# Point defects in crystals that contain zirconium: calculated distance to the site's neighbours, density of states near the Fermi level and change in volume per atom

The table below lists the distance to the site's neighbours, density of states near the Fermi level and change in volume per atom of 9 point defects in crystals that contain zirconium, all calculated with PBEsol in VASP.

| crystal | crystal structure | defect | mean distance to neighbours (Å) | DOS within 0.4 eV of the Fermi level (states/eV per atom) | change in volume (%) |
|---|---|---|---|---|---|
| ZrNi5 | F-43m | 20% Ag | 2.826 | 0.69 | 6.3 |
| Zr2TiNiSi4 | Pm | 25% Ga | 2.660 | 0.55 | 2.2 |
| ZrH | P4_2/mmc | 25% Hf | 2.000 | 0.53 | −1.3 |
| Sc2ZrAs2Se2 | Pmmm | 25% Sn, +4.5% biaxial strain in the (010) plane | 2.897 | 0.33 | 0.6 |
| ZrHfAl6 | I4mm | 20% Sc | 2.883 | 0.28 | 0.2 |
| ZrAl3 | I4/mmm | 12.5% Y | 2.941 | 0.26 | 1.4 |
| Zr5HfN6 | P-6m2 | 16.7% C | 2.277 | 0.26 | 1.4 |
| Zr2CN | R-3m | Mo-doped, cell of 28 atoms | 2.279 | 0.25 | −1.4 |
| ScZr2CN2 | P3m1 | 25% Nb | 2.233 | 0.24 | −2.6 |

The density of states near the Fermi level and the change in volume per atom tend to rise together: where the density of states near the Fermi level is higher, the change in volume per atom is usually larger too. A case that runs against it is ZrH with 25% Hf, whose density of states near the Fermi level of 0.53 states/eV per atom exceeds the 0.26 states/eV per atom of ZrAl3 with 12.5% Y, while its change in volume per atom of −1.3 % is smaller than the value for ZrAl3 with 12.5% Y, 1.4 %. Of all the crystals in the table, ZrNi5 with 20% Ag has the largest change in volume per atom, 6.3 %, and ScZr2CN2 with 25% Nb the smallest, −2.6 %.